## Crystals of space group C2/m that contain germanium: volume per atom, density and band gap

For 8 crystals of space group C2/m that contain germanium we calculated the volume per atom, density and band gap with PBEsol in SIESTA, and the table collects those values.

| crystal | volume per atom (Å³) | density (g/cm³) | band gap (eV) |
|---|---|---|---|
| Cd2Ge3 | 20.591 | 7.1 | 0.000 |
| Si3Ge2 | 21.442 | 3.6 | 0.363 |
| Mg2Ge3 | 19.368 | 4.6 | 0.000 |
| SiGeSn2O8 | 10.585 | 6.1 | 0.922 |
| ZrSi4GeN8 | 9.630 | 4.8 | 1.144 |
| ZrHf2GeO8 | 10.562 | 8.5 | 1.792 |
| Na2GePbS4 | 21.568 | 4.4 | 0.000 |
| VW2Si4Ge2 | 13.699 | 9.1 | 0.000 |

If you sort by band gap, the volume per atom mostly goes down, so a larger band gap tends to come with a smaller volume per atom. If you compare Si3Ge2 with VW2Si4Ge2, it goes against the trend. Si3Ge2 has the larger band gap (0.363 eV against 0.000 eV), and still its volume per atom (21.442 Å³) is larger than that of VW2Si4Ge2 (13.699 Å³). Among these crystals, Na2GePbS4 has the largest volume per atom, 21.568 Å³, while ZrSi4GeN8 has the smallest, 9.630 Å³.

So the band gaps here, from PBEsol, are likely smaller than measured ones, as is usual for this method.